Calculations with PBE in CP2K supplied the band gap and effective electron mass shown here for 7 crystals that contain sodium. All crystal structures had been relaxed with LDA before these calculations. Mean atomic mass is not a calculated result but follows from the chemical formula.

| crystal | structure | band gap (eV) | electron mass (mₑ) | mean atomic mass (u) |
|---|---|---|---|---|
| Na3Ta2SbO9 | P-3m1 | 3.3 | 0.82 | 46.4 |
| Na2TaNbO6 | R3 | 2.8 | 0.65 | 41.6 |
| NaLiTa2O6 | Cmmm | 2.4 | 0.45 | 48.8 |
| NaLiZn3Te4 | F-43m | 1.3 | 0.11 | 81.8 |
| NaLiZn3Te4 | P-43m | 1.2 | 0.10 | 81.8 |
| Na2Zn3Te4 | P-43m | 1.1 | 0.09 | 83.6 |
| NaTaSeS | P-6m2 | 0.5 | 0.45 | 78.7 |

Sorting by mean atomic mass shows a tendency: the higher the mean atomic mass, the smaller the band gap, with some departures. For NaLiZn3Te4 (F-43m) (mean atomic mass 81.8 u, band gap 1.3 eV) and NaTaSeS (mean atomic mass 78.7 u, band gap 0.5 eV), the tendency fails: the higher mean atomic mass belongs to NaLiZn3Te4 (F-43m), yet its band gap is larger. Na3Ta2SbO9 has the largest band gap in the table, at 3.3 eV, and NaTaSeS the smallest, at 0.5 eV. As a rule, band gaps from PBE fall below measured values.